## Calculated density of states near the Fermi level, volume per atom and density for crystals that contain niobium

We calculated the density of states near the Fermi level, volume per atom and density of 12 crystals that contain niobium with LDA in VASP, and the table collects the results.

| crystal | structure | DOS within 0.2 eV of the Fermi level (states/eV per atom) | volume per atom (Å³) | density (g/cm³) |
|---|---|---|---|---|
| NbW2C2N | P3m1 | 0.22 | 10.3 | 13.354 |
| NbCo6W | P-6m2 | 0.96 | 11.1 | 11.810 |
| Ta3NbSi4 | Pmm2 | 0.35 | 15.4 | 10.074 |
| TaNb4N5 | R-3m | 0.45 | 10.3 | 9.989 |
| TiNbCo6 | P4/mmm | 1.08 | 10.9 | 9.381 |
| Nb3V2CN4 | R-3m | 0.56 | 9.6 | 7.744 |
| TiNb2CN2 | P3m1 | 0.44 | 10.3 | 7.358 |
| Sr2NbWO6 | P4/m | 0.24 | 12.4 | 7.315 |
| TiNb2C | P6_3/mmc | 1.08 | 14.6 | 7.008 |
| NbP | rock salt | 0.71 | 15.6 | 6.585 |
| Ti3NbC4 | R-3m | 0.25 | 10.0 | 5.898 |
| Sr2TiNbO6 | P4/mmm | 0.20 | 12.1 | 5.637 |

The volume per atom and the density of states near the Fermi level vary here without a clear connection. With volumes per atom of 15.4 Å³ and 15.6 Å³, Ta3NbSi4 and NbP are almost equal in this respect. Their densities of states near the Fermi level, 0.35 states/eV per atom and 0.71 states/eV per atom, are not.